This table collects calculated bulk modulus, Young's modulus, lattice parameter b and volume per atom for 6 crystals of space group Cmm2 that contain sulfur. All values come from PET-OMAD-S calculations carried out in UPET.

```
crystal      bulk modulus (GPa)  Young's modulus (GPa)  b (Å)  volume per atom (Å³)
Li3NbTe2S2                 9.96                  11.48   9.42                 30.49
NbAg3Te2S2                26.43                  33.26   9.05                 28.48
Na2Cd3Se2S2               37.41                  34.63   8.85                 26.03
NbAu3Se2S2                38.35                  48.28   8.57                 26.30
Zn3CdTe2S2                56.64                  60.28   8.29                 24.75
TiVW2S8                  116.75                 119.65   8.16                 17.86
```

There is a general tendency for the bulk modulus to be lower in crystals with a larger volume per atom. One exception is NbAu3Se2S2: its volume per atom of 26.30 Å³ is larger than the 26.03 Å³ of Na2Cd3Se2S2, but its bulk modulus, 38.35 GPa, is higher than that of Na2Cd3Se2S2, 37.41 GPa. Splitting the table gives a mean volume per atom of 28.42 Å³ for the 3 crystals that contain niobium and of 22.88 Å³ for all others. Of the crystals listed, Li3NbTe2S2 has the largest volume per atom, at 30.49 Å³, and TiVW2S8 the smallest, at 17.86 Å³.